# Computed minimum direct gap and lattice parameter a across crystals of space group Pnc2

This section collects minimum direct gap and lattice parameter a for 9 crystals of space group Pnc2. The values are results of r2SCAN calculations carried out with VASP 6.6.1.

```
crystal    minimum direct gap (eV)  a (Å)
SiGeO4                         4.2  4.639
ZrSnO4                         3.8  5.233
HfSnO4                         3.8  5.218
Sc2TaNbO8                      3.5  5.028
TaNbAl2O8                      3.5  4.760
TiSnO4                         3.5  5.062
SnSiO4                         3.4  4.827
TiGeO4                         3.2  4.852
GeSnO4                         2.2  5.007
```

Among these crystals, ZrSnO4 has the largest lattice parameter a (5.233 Å), while SiGeO4 has the smallest (4.639 Å). Comparing the lattice parameter a with the minimum direct gap across the table reveals no consistent pattern. Averaged over the 5 crystals that contain tin, the lattice parameter a is 5.069 Å. For the remaining crystals the average is 4.820 Å.